### Values of defect formation energy, outward shift of the neighbours and maximum shift of a host atom in zirconium vacancies

Here are 8 zirconium vacancies with their defect formation energy, outward shift of the neighbours and maximum shift of a host atom. The values were calculated with PET-OMat-S, using UPET.

```json
[
  {"crystal": "Zr2Sb", "crystal structure": "I4/mmm", "defect": "Zr vacancy (5-fold site), cell of 29 atoms", "defect formation energy (eV)": 1.9, "mean outward shift of neighbours (Å)": -0.09, "max. shift of a host atom (Å)": 0.12},
  {"crystal": "ZrHfSe4", "crystal structure": "R-3m", "defect": "Zr vacancy, cell of 23 atoms", "defect formation energy (eV)": 1.7, "mean outward shift of neighbours (Å)": 0.01, "max. shift of a host atom (Å)": 1.50},
  {"crystal": "ZrHfTi2N4", "crystal structure": "Pmm2", "defect": "Zr vacancy, cell of 31 atoms", "defect formation energy (eV)": 3.4, "mean outward shift of neighbours (Å)": 0.07, "max. shift of a host atom (Å)": 0.08},
  {"crystal": "ZrWC", "crystal structure": "P3m1", "defect": "Zr vacancy, cell of 26 atoms", "defect formation energy (eV)": 4.4, "mean outward shift of neighbours (Å)": 0.09, "max. shift of a host atom (Å)": 0.10},
  {"crystal": "Zr3InN2", "crystal structure": "P6_3/mmc", "defect": "Zr vacancy (3-fold site), cell of 35 atoms", "defect formation energy (eV)": 2.4, "mean outward shift of neighbours (Å)": 0.10, "max. shift of a host atom (Å)": 0.12},
  {"crystal": "Zr4O", "crystal structure": "R-3", "defect": "Zr vacancy (14-fold site), cell of 29 atoms", "defect formation energy (eV)": 2.3, "mean outward shift of neighbours (Å)": 0.12, "max. shift of a host atom (Å)": 0.16},
  {"crystal": "ZrO2", "crystal structure": "P2_1/c", "defect": "Zr vacancy, cell of 23 atoms", "defect formation energy (eV)": 16.0, "mean outward shift of neighbours (Å)": 0.14, "max. shift of a host atom (Å)": 0.50},
  {"crystal": "ZrHf3O8", "crystal structure": "P-4m2", "defect": "Zr vacancy, cell of 47 atoms", "defect formation energy (eV)": 15.9, "mean outward shift of neighbours (Å)": 0.18, "max. shift of a host atom (Å)": 0.20}
]
```

There is a tendency for a higher defect formation energy to go with a larger outward shift of the neighbours. It is a tendency, not a strict rule. An example that does not fit is the Zr vacancy in ZrHfTi2N4, whose defect formation energy of 3.4 eV is higher than the 2.3 eV of the Zr vacancy in Zr4O, while its outward shift of the neighbours, at 0.07 Å, is smaller than the 0.12 Å of the Zr vacancy in Zr4O. The 3 crystals that contain oxygen have a mean outward shift of the neighbours of 0.15 Å, the others one of 0.04 Å. The outward shift of the neighbours ranges from -0.09 Å for the Zr vacancy in Zr2Sb up to 0.18 Å for the Zr vacancy in ZrHf3O8.